## Calculated band gap, ionisation energy and electron affinity of films that contain hydrogen

To get a feel for how such data can be read, we start from a table of 10 films that contain hydrogen. Their band gap, ionisation energy and electron affinity were calculated with HSE06@PBE in GPAW. It is important to know that the atomic positions and cell shapes came from an earlier relaxation with PBE.

```
crystal	crystal structure	film	band gap (eV)	ionisation energy (eV)	electron affinity (eV)
RbH(001)	rock salt	6.0 Å	3.6	4.2	0.613
Cs2HF(11-20)	R-3m	8.8 Å	3.1	3.8	0.664
Na3HF2(001)	C2/m	6.3 Å	4.9	5.6	0.704
Na4H3F(110)	P4/mmm	9.6 Å	4.3	5.1	0.784
LiHF2(11-20)	R-3m	9.1 Å	9.6	10.6	1.020
Cs3HBr2(11-20)	P-6m2	4.9 Å	3.6	4.6	1.029
RbNaHI(110)	P4mm	12.3 Å	4.1	5.4	1.327
CaHCl(11-20)	P6_3/mmc	3.8 Å	4.6	6.4	1.777
MgH2(100)	rutile	13.5 Å	4.5	6.9	2.361
CaMgH4(100)	P2_1/m	11.5 Å	3.8	6.5	2.713
```

There is a clear trend between the band gap and the ionisation energy. On the whole, the crystals with a larger band gap also show a higher ionisation energy. An exception can be found in Na3HF2(001) and MgH2(100). With 4.9 eV, Na3HF2(001) has a larger band gap than MgH2(100) with 4.5 eV, yet its ionisation energy (5.6 eV) is lower than the ionisation energy of MgH2(100) (6.9 eV). The tendency also fails for Na4H3F(110) compared with CaMgH4(100). Here Na4H3F(110) is the crystal with the larger band gap (4.3 eV versus 3.8 eV), and still its ionisation energy is lower, since it comes to 5.1 eV, whereas CaMgH4(100) has 6.5 eV. Of all the crystals listed, LiHF2(11-20) has the largest band gap (9.6 eV) and Cs2HF(11-20) the smallest (3.1 eV).